Calculated band gap, estimated Vickers hardness, elastic constant C11 and formation energy for crystals that contain gallium

Each of the 14 crystals that contain gallium in the table has its band gap, estimated Vickers hardness, elastic constant C11 and formation energy listed, as calculated with LDA in GPAW.

| crystal | band gap (eV) | estimated Vickers hardness (GPa) | C11 (GPa) | formation energy (eV/atom) |
|---|---|---|---|---|
| GaIn2SbAs2 (I-4m2) | 0.00 | 4.22 | 101.12 | −0.16 |
| GaB2SbAs2 (P3m1) | 0.16 | 11.09 | 203.17 | 0.17 |
| GaAlAs2 (P3m1) | 0.74 | 6.26 | 137.38 | −0.38 |
| Al2GaSbAs2 (I-4m2) | 0.97 | 5.63 | 125.41 | −0.28 |
| GaP (wurtzite) | 1.27 | 7.89 | 168.69 | −0.38 |
| GaAs (wurtzite) | 0.45 | 6.61 | 140.62 | −0.30 |
| AlGa2AsP2 (I-4m2) | 1.34 | 7.26 | 160.47 | −0.43 |
| Al2GaAs2P (I-4m2) | 1.27 | 6.68 | 149.11 | −0.46 |
| Ga4SbAs2P (P-42m) | 0.17 | 6.41 | 114.08 | −0.25 |
| Ga3InSb4 (P-4m2) | 0.00 | 4.22 | 93.51 | −0.12 |
| AlGa2SbP2 (I-4m2) | 0.55 | 6.43 | 146.00 | −0.32 |
| GaN (wurtzite) | 2.01 | 16.00 | 370.07 | −0.72 |
| AlGa2P2N (I-4m2) | 0.63 | 8.68 | 209.62 | −0.38 |
| GaInSb2 (P-4m2) | 0.00 | 3.81 | 87.04 | −0.11 |

In most pairs, the crystal with the higher estimated Vickers hardness also has the higher elastic constant C11. An exception appears with GaB2SbAs2 (estimated Vickers hardness 11.09 GPa, elastic constant C11 203.17 GPa) and AlGa2P2N (estimated Vickers hardness 8.68 GPa, elastic constant C11 209.62 GPa): the crystal with the higher estimated Vickers hardness, GaB2SbAs2, has the lower elastic constant C11. The 3 crystals that contain indium have a mean elastic constant C11 of 93.89 GPa. The others average 174.97 GPa.

With LDA, calculated band gaps tend to come out smaller than measured values.